## Change in volume per atom and substitution energy across iron-doped crystals that contain tellurium

The change in volume per atom and substitution energy of 7 iron-doped crystals that contain tellurium were calculated with PET-OMat-S in UPET 0.3.1 and are gathered in the table that follows.

```
crystal	crystal structure	defect	change in volume (%)	substitution energy (eV)
ZnCu2SiTe4	I-42m	Fe-doped, cell of 32 atoms	-0.19	0.69
MnCoTe	half-Heusler	Fe-doped, cell of 24 atoms	-0.28	0.38
MnTe	NiAs type	Fe-doped, −3% biaxial strain in the (0001) plane, cell of 36 atoms	-0.56	0.47
RuTe2	Pnnm	Fe-doped, cell of 24 atoms	-1.06	0.53
PtTe2	CdI2 type	Fe-doped, cell of 27 atoms	-1.15	1.00
PtTeSe	P-3m1	Fe-doped, cell of 24 atoms	-1.18	0.83
HgTe	zinc blende	Fe-doped, cell of 32 atoms	-1.79	0.90
```

The highest substitution energy in the set belongs to Fe-doped PtTe2 (1.00 eV), and the lowest belongs to Fe-doped MnCoTe (0.38 eV). On the whole, the substitution energy runs against the change in volume per atom. Where the change in volume per atom is larger, the substitution energy is usually lower. Compare Fe-doped ZnCu2SiTe4 with Fe-doped MnTe. The former has the larger change in volume per atom, −0.19 % against −0.56 %, but its substitution energy is higher, 0.69 eV against 0.47 eV. Defects here carry no charge, and their energies are taken relative to the pure elements with which atoms are exchanged.